## Calculated mean nearest-neighbour distance and density of states near the Fermi level of crystals that contain rhodium

Calculations with AM05, run in VASP, supply the mean nearest-neighbour distance and density of states near the Fermi level of the 13 crystals that contain rhodium in the table. Unlike the other columns, the mean atomic mass needs no calculation, since the formula fixes it.

\begin{tabular}{lrrrr}
\hline
crystal & structure & mean nearest-neighbour distance (Å) & mean atomic mass (u) & DOS within 0.2 eV of the Fermi level (states/eV per atom) \\
\hline
Al4CuRh & I422 & 2.535 & 45.73 & 0.37 \\
PdRhO2 & R-3m & 1.989 & 60.33 & 0.17 \\
Al3Rh2Ru & P4/mmm & 2.555 & 64.64 & 0.27 \\
AlRh & CsCl type & 2.572 & 64.95 & 0.26 \\
Mn2CoRhGe2 & P-6m2 & 2.422 & 69.50 & 0.70 \\
ZnRh2Ge3 & Fmm2 & 2.563 & 81.52 & 0.44 \\
MnGaRh2 & Heusler & 2.582 & 82.62 & 0.66 \\
MnRh2Ge & Heusler & 2.592 & 83.35 & 0.52 \\
InRh2Ge3 & Fmm2 & 2.614 & 89.75 & 0.43 \\
RhRu & C2 & 2.622 & 101.99 & 0.91 \\
PdRh & P4/mmm & 2.694 & 104.66 & 1.76 \\
AlAgPtRh & Pmmm & 2.694 & 108.21 & 0.77 \\
Rh3Pb2Se2 & R-3m & 2.544 & 125.87 & 0.47 \\
\hline
\end{tabular}

The density of states near the Fermi level and the mean atomic mass mostly rise together in this table. One exception involves Mn2CoRhGe2 and InRh2Ge3. Although Mn2CoRhGe2 has the higher density of states near the Fermi level, with 0.70 states/eV per atom against 0.43 states/eV per atom, its mean atomic mass of 69.50 u is lower than that of InRh2Ge3, 89.75 u. The density of states near the Fermi level ranges from 0.17 states/eV per atom for PdRhO2 to 1.76 states/eV per atom for PdRh.